Crystals of space group Pmm2, computed lattice parameter b and lattice parameter a

This table holds lattice parameter b and lattice parameter a for 9 crystals of space group Pmm2, all calculated in GPAW 26.7.0 at the SCAN level.

```
crystal      b (Å)  a (Å)
GaInAsP     4.0840   4.07
AlInAsP     4.0880   4.06
Al3BSb2As2  4.0064   3.99
AlGaAsP     3.9397   3.94
GaBAsP      3.5969   3.55
CsGaSeO     4.0140   3.45
LuZrHf2     5.0807   3.24
CoNiSiGe    3.3705   2.93
ScGa2Mo     4.4837   2.86
```

Lattice parameter a ranges from 2.86 Å for ScGa2Mo to 4.07 Å for GaInAsP. Lattice parameter a and lattice parameter b show no clear relation in this table. The 5 crystals that contain arsenic have a mean lattice parameter a of 3.92 Å. The others average 3.12 Å.